**Calculated band gap and effective hole mass of crystals of space group C2/m that contain nitrogen**

The band gap and effective hole mass were calculated for 7 crystals of space group C2/m that contain nitrogen. The method is WC. The program is FLEUR. Relaxation of the structures was done earlier, with PBEsol.

```
crystal	band gap (eV)	hole mass (mₑ)
Sc6AlInN8	0.53	0.36
Sc6GaInN8	0.59	0.33
YScAl2N4	0.69	0.47
YSc2InN4	0.88	0.56
Zn3Si2GeN6	1.54	0.74
Sc2Al3GaN6	1.67	0.51
GaAlN2	1.86	0.64
```

The band gap and the effective hole mass tend to rise together. A larger band gap mostly goes with a larger effective hole mass. Compare Sc6GaInN8 and Sc6AlInN8. Sc6GaInN8 has a larger band gap, 0.59 eV against 0.53 eV. Yet its effective hole mass is smaller, 0.33 mₑ against 0.36 mₑ. The largest value of the band gap is 1.86 eV, for GaAlN2. The smallest is 0.53 eV, for Sc6AlInN8. Among the crystals, 3 contain indium. On average, their band gap is 0.67 eV. The remaining crystals average 1.44 eV. The band gaps here use WC. They are usually smaller than measured values.